This table gives the density, maximum zone-centre phonon frequency without LO shift, mean nearest-neighbour distance and minimum optical phonon frequency of 15 crystals that contain zirconium as calculated with PET-MAD-S 1.6 in UPET 0.3.1.

<table>
<tr><th>crystal</th><th>density (g/cm³)</th><th>max. phonon at Γ, no LO shift (cm⁻¹)</th><th>mean nearest-neighbour distance (Å)</th><th>min. optical phonon at Γ (cm⁻¹)</th></tr>
<tr><td>ZrHf2TiSi4 (Pmm2)</td><td>7.387</td><td>375.6</td><td>2.6501</td><td>38</td></tr>
<tr><td>Zr2NbVSi4 (Pmmm)</td><td>5.588</td><td>373.3</td><td>2.5995</td><td>-139</td></tr>
<tr><td>ZrTiSiGe (Pm)</td><td>5.889</td><td>369.4</td><td>2.5816</td><td>121</td></tr>
<tr><td>ZrIr3Si3Ge (Pm)</td><td>10.874</td><td>440.1</td><td>2.4404</td><td>45</td></tr>
<tr><td>ZrBeSi (P6_3/mmc)</td><td>4.893</td><td>691.6</td><td>2.3689</td><td>182</td></tr>
<tr><td>Zr3HfCN3 (R3m)</td><td>8.548</td><td>554.7</td><td>2.2767</td><td>95</td></tr>
<tr><td>Zr4Hf4C3N5 (Cm)</td><td>10.044</td><td>609.7</td><td>2.2765</td><td>92</td></tr>
<tr><td>ZrHf5N6 (P2/m)</td><td>12.607</td><td>515.4</td><td>2.2532</td><td>102</td></tr>
<tr><td>Zr2TiNbN4 (P-6m2)</td><td>7.116</td><td>670.5</td><td>2.2098</td><td>118</td></tr>
<tr><td>ZrHfTi2N4 (Pmm2)</td><td>8.202</td><td>682.0</td><td>2.1850</td><td>156</td></tr>
<tr><td>Zr3Hf3N8 (Imm2)</td><td>8.210</td><td>803.7</td><td>2.1113</td><td>79</td></tr>
<tr><td>ZrP2S6 (Fdd2)</td><td>2.278</td><td>591.9</td><td>2.0833</td><td>35</td></tr>
<tr><td>ZrTa2SiC4 (P3m1)</td><td>8.013</td><td>800.0</td><td>2.0077</td><td>74</td></tr>
<tr><td>ZrWO5 (Pm)</td><td>6.212</td><td>910.0</td><td>1.8953</td><td>-146</td></tr>
<tr><td>Zr3Si3N8 (R-3m)</td><td>5.041</td><td>854.7</td><td>1.8926</td><td>-153</td></tr>
</table>

For this set of crystals, knowing the density says little about the minimum optical phonon frequency. In the density column, the top value is found for ZrHf5N6 and the bottom value for ZrP2S6, 12.607 g/cm³ and 2.278 g/cm³ respectively.

In the phonon table, negative frequencies stand for imaginary ones. An imaginary frequency means that the structure is not stable in this form. These results say nothing about whether every crystal listed can be made. Some are known only from calculations.